The table below lists the bulk modulus and Grüneisen parameter of 16 crystals with the antifluorite structure, all of which were calculated with PET-OMAD-S in UPET 0.3.1.

```
crystal  bulk modulus (GPa)  Grüneisen parameter at 300 K
Na2Te                 19.10                          1.58
Na2Se                 23.30                          1.46
Ca2Pb                 26.76                          2.38
Na2S                  28.21                          1.63
Li2S                  37.63                          1.31
Mg2Pb                 39.30                          2.04
Mg2Ge                 48.56                          1.68
In2Au                 67.62                          2.41
Ga2Au                 84.37                          1.81
Al2Au                101.62                          1.68
Al2Pd                121.85                          1.04
Al2Pt                133.09                          1.44
Pd2Si                173.79                          2.07
Be2C                 194.62                          1.31
Ru2P                 227.95                          1.89
Ir2P                 290.26                          1.98
```

The bulk modulus spans a range from 19.10 GPa for Na2Te up to 290.26 GPa for Ir2P. In the present set, the bulk modulus varies without any clear dependence on the Grüneisen parameter.